### Computed values for crystals that contain indium: mean nearest-neighbour distance and elastic constant C33

Below, the mean nearest-neighbour distance and elastic constant C33 of 13 crystals that contain indium are shown. These values were obtained from MACE-MPA-0 calculations in MACE.

| crystal | structure | mean nearest-neighbour distance (Å) | C33 (GPa) |
|---|---|---|---|
| AlInB2N4 | P-4m2 | 1.744 | 352 |
| Sc3In2N5 | R-3m | 2.278 | 296 |
| In2Ni3Cu3 | R-3m | 2.581 | 236 |
| InB5Sb4P2 | P3m1 | 2.184 | 191 |
| ScInO3 | R3 | 2.111 | 176 |
| LiMg2In2Ir3 | P-4m2 | 2.756 | 165 |
| InNiSn | I4/mmm | 2.737 | 152 |
| Al2In3As4P | R3m | 2.519 | 115 |
| LaInAu | P-62m | 3.043 | 92 |
| In2Ag3Sn | P4/mmm | 3.078 | 64 |
| Ca3In3CdPb | R-3m | 3.357 | 56 |
| AlInBi2 | P-4m2 | 2.831 | 47 |
| AlInBi2 | R-3m | 3.016 | 46 |

A tendency is seen between mean nearest-neighbour distance and elastic constant C33. Where the mean nearest-neighbour distance is larger, the elastic constant C33 is mostly lower. Against this tendency, the elastic constant C33 of Sc3In2N5 (296 GPa) is higher than that of ScInO3 (176 GPa), although Sc3In2N5 has a larger mean nearest-neighbour distance (2.278 Å against 2.111 Å).